We calculated the lattice parameter a and elastic constant C12 of 11 crystals of space group P-3m1 that contain nitrogen with PBE, using VASP 6.6.1, and the results are given below.

```
crystal   a (Å)  C12 (GPa)
ScGaInN3  3.194      127.0
AlIn2N3   3.179      129.7
Ca2NF     3.477       45.5
Y2InN3    3.453       96.1
HfTi2N3   3.092      129.7
MgCu2N2   3.147       99.3
Li2SnN2   3.291       75.1
Sc2AlN3   3.105      120.2
YAl2N3    3.106      131.9
YIn2N3    3.407       97.0
Ca2HN     3.511       39.4
```

A larger lattice parameter a tended to go with a lower elastic constant C12. AlIn2N3 and Sc2AlN3 went against this. AlIn2N3 had the larger lattice parameter a, 3.179 Å against 3.105 Å, but its elastic constant C12, 129.7 GPa, was higher than the 120.2 GPa of Sc2AlN3. Across the table, the 3 crystals that contain aluminium had a mean elastic constant C12 of 127.3 GPa, and the others one of 88.6 GPa.